We calculate the Young's modulus and elastic constant C12 of 13 crystals of three elements with PET-MAD-S 1.6+D3(BJ), using UPET, and collect the values in the table below.

| crystal | Young's modulus (GPa) | C12 (GPa) |
|---|---|---|
| SbAsI6 (R3) | 21 | 7.23 |
| ZnPbSe2 (R3m) | 31 | 25.49 |
| InAsS4 (I-4) | 31 | 8.81 |
| Hg3SeS2 (R3) | 34 | 47.27 |
| NaLiSe (P4/nmm) | 50 | 19.64 |
| NaCdF3 (cubic perovskite) | 60 | 30.87 |
| KSbS2 (R-3m) | 64 | 22.50 |
| Al5AsP4 (R3m) | 117 | 48.86 |
| WMoO4 (P-3m1) | 146 | 124.70 |
| HfPtGe (half-Heusler) | 150 | 138.56 |
| GaIn4N5 (R3m) | 153 | 105.42 |
| ZrSiC2 (P6_3mc) | 186 | 88.57 |
| V2CdO6 (Fm-3m) | 263 | 124.78 |

V2CdO6 has the highest Young's modulus in the table, 263 GPa, and SbAsI6 has the lowest, 21 GPa. Where the Young's modulus is higher, the elastic constant C12 is mostly higher too. An exception is KSbS2: its Young's modulus of 64 GPa is higher than that of Hg3SeS2 (34 GPa), while its elastic constant C12 of 22.50 GPa is lower than that of Hg3SeS2 (47.27 GPa). The mean Young's modulus is 38 GPa among the 3 crystals that contain selenium and 119 GPa among the others.